Point defects in crystals that contain aluminium: change in volume per atom and density of states near the Fermi level

The table below lists the change in volume per atom and density of states near the Fermi level of 13 point defects in crystals that contain aluminium, all calculated with r2SCAN in GPAW.

```
crystal     crystal structure                                         defect  change in volume (%)  DOS within 0.4 eV of the Fermi level (states/eV per atom)
AlCo                CsCl type                                         25% Zn                 0.180                                                      0.340
Al2Cu                  I4/mcm                                         25% Ir                 2.386                                                      0.355
TiTaNbAl9                Fmm2                                       11.1% In                 3.343                                                      0.255
BaAlSi                  P-6m2                                       12.5% Ga                 1.002                                                      0.470
Hf3Al2WC2                P3m1                                         25% Si                 4.510                                                      0.383
Hf2Ti2AlN3           P6_3/mmc                                         25% Zr                 0.397                                                      0.273
AlInCu                   Ima2                                         25% Zn                -0.214                                                      0.310
CaAl2             cubic Laves                                         25% La                 1.487                                                      0.482
AlInAs2                 P-3m1                                         25% Sn                 7.574                                                      0.293
Ti5Al10Ru                P4mm                                         20% Hf                 2.187                                                      0.470
Al10CoMo                  R-3                                         10% Zn                -1.076                                                      0.327
AlNi                     Cmmm  25% Pd, −2% biaxial strain in the (110) plane                 3.468                                                      0.382
ZrAl3                  I4/mmm                                       16.7% Zn                -0.597                                                      0.282
```

For these crystals, knowing the change in volume per atom doesn't tell you much about the density of states near the Fermi level. Of all the entries, TiTaNbAl9 with 11.1% In has the lowest density of states near the Fermi level (0.255 states/eV per atom), while CaAl2 with 25% La has the highest (0.482 states/eV per atom).